For 10 crystals of space group P4_2/mcm, the formation energy, lattice parameter a and band gap on the k-point mesh were calculated with PBE+U using VASP, and the results are given in the following table. Zero stands for any gap under 0.1 eV.

| crystal | formation energy (eV/atom) | a (Å) | gap on the k-point mesh (eV) |
|---|---|---|---|
| YMnF6 | -3.564 | 5.00 | 1.8 |
| VAuF6 | -2.244 | 4.92 | 1.1 |
| LuNiF6 | -3.117 | 4.76 | 1.4 |
| KVF6 | -3.018 | 5.20 | 3.3 |
| TaFeF6 | -2.977 | 4.90 | 0.3 |
| YNiF6 | -3.117 | 4.82 | 1.6 |
| LaCoF6 | -3.310 | 5.01 | 2.0 |
| TaMnF6 | -3.149 | 4.97 | 0.3 |
| NbCoF6 | -2.836 | 4.84 | 0.1 |
| LaMnF6 | -3.601 | 5.13 | 1.9 |

A larger band gap on the k-point mesh was usually found in the crystals whose lattice parameter a was larger. One exception was TaMnF6, whose lattice parameter a of 4.97 Å was larger than the 4.82 Å of YNiF6, while its band gap on the k-point mesh, 0.3 eV, was smaller than that of YNiF6, 1.6 eV.

Another such case was found for TaFeF6 and LuNiF6. Of the two, TaFeF6 had the larger lattice parameter a, at 4.90 Å compared with 4.76 Å for LuNiF6, but its band gap on the k-point mesh was smaller, at 0.3 eV against 1.4 eV. The lattice parameter a ranged from 4.76 Å for LuNiF6 to 5.20 Å for KVF6.